Crystals of space group Pmma that contain germanium: density and mean nearest-neighbour distance

The density and mean nearest-neighbour distance in this table come from r2SCAN calculations in VASP and cover 11 crystals of space group Pmma that contain germanium. The mean atomic mass is not a calculated result. It follows from the formula.

| crystal | density (g/cm³) | mean atomic mass (u) | mean nearest-neighbour distance (Å) |
|---|---|---|---|
| SiGeO4 | 2.4 | 27.45 | 1.640 |
| Si5Ge | 2.9 | 35.51 | 2.359 |
| Sr2SiGeO6 | 5.9 | 37.19 | 1.998 |
| Si3Ge | 3.1 | 39.22 | 2.367 |
| Ti2SiGe | 4.7 | 49.11 | 2.601 |
| SiGe | 3.9 | 50.36 | 2.387 |
| LaGeNO2 | 7.4 | 51.51 | 2.054 |
| Ni3PdSiGe | 8.7 | 63.87 | 2.369 |
| GeSn | 5.5 | 95.67 | 2.599 |
| PdIr3SiGe | 15.1 | 130.63 | 2.482 |
| PdPt3SiGe | 14.5 | 132.06 | 2.495 |

Of all entries, Ti2SiGe has the largest mean nearest-neighbour distance, at 2.601 Å, and SiGeO4 has the smallest, at 1.640 Å. Crystals with a larger mean nearest-neighbour distance mostly have a higher mean atomic mass as well, though not in every case.

One exception is Ti2SiGe: its mean nearest-neighbour distance is larger than that of Ni3PdSiGe (2.601 Å against 2.369 Å), yet its mean atomic mass is lower (49.11 u against 63.87 u). With almost equal mean nearest-neighbour distances, 2.601 Å for Ti2SiGe and 2.599 Å for GeSn, the two still differ clearly in mean atomic mass: 49.11 u against 95.67 u.